For this part of the work we calculated the band gaps of 6 crystals with the cubic perovskite structure that contain oxygen, using PW91 as implemented in Elk, and the results are collected in the table below. Structural relaxation had already been carried out with PBEsol before these values were calculated. The mean atomic mass depends only on the formula, so it is not an outcome of the calculations.

```
crystal	band gap (eV)	mean atomic mass (u)
KNbO3	1.580	36.0
BaTiO3	1.840	46.6
SrTiO3	1.882	36.7
KTaO3	2.220	53.6
HfPbO3	2.489	86.7
BaZrO3	3.239	55.3
```

As the band gap becomes larger, the mean atomic mass generally becomes higher as well, though a few crystals may depart from this pattern. The comparison between SrTiO3 and BaTiO3 runs the other way. Although the band gap of SrTiO3 is larger, at 1.882 eV against 1.840 eV, its mean atomic mass is lower, at 36.7 u against 46.6 u.

Calculations with PW91 typically underestimate band gaps relative to measurement.